Here we look at 8 point defects in crystals that contain tungsten. For each one, the defect formation energy and gap between filled and empty levels were computed with PBE+D3(BJ), using VASP, and the results are collected in the table.

\begin{tabular}{lrrrr}
\hline
crystal & crystal structure & defect & defect formation energy (eV) & gap between filled and empty levels (eV) \\
\hline
WMoSe4 & P-6m2 & Mo vacancy, cell of 23 atoms & 5.281 & 0.0 \\
WMoSe2S2 & P3m1 & W-on-Mo antisite (next to 6 Se), cell of 36 atoms & 0.364 & 0.7 \\
WMoTe4 & P-6m2 & H interstitial, cell of 25 atoms & 0.520 & 0.0 \\
WTeSe & P-6m2 & Se-on-W antisite (next to 6 Se), cell of 24 atoms & 3.976 & 0.0 \\
WMo3SeS7 & P3m1 & Mo-on-W antisite, cell of 48 atoms & -0.201 & 0.6 \\
WSeS & C2/m & W vacancy (site 1 of 2), cell of 23 atoms & 5.176 & 0.1 \\
W2SeS3 & Pmm2 & S-on-Se antisite, cell of 24 atoms & -0.617 & 0.9 \\
WSe2 & P6\_3/mmc & W interstitial, −3\% biaxial strain in the (0001) plane, cell of 25 atoms & 6.231 & 0.0 \\
\hline
\end{tabular}

In this table, gap between filled and empty levels and defect formation energy tend to pull against each other, with a larger gap between filled and empty levels in most cases pairing with a lower defect formation energy. The W vacancy in WSeS and the H interstitial in WMoTe4 run against this tendency. The W vacancy in WSeS has the larger gap between filled and empty levels of the two (0.1 eV and 0.0 eV), while its defect formation energy is higher (5.176 eV and 0.520 eV). A mean gap between filled and empty levels of 0.6 eV for the 4 crystals that contain sulfur stands against 0.0 eV for all the others. The defects here are neutral, and their energies are for atoms exchanged with the pure elements.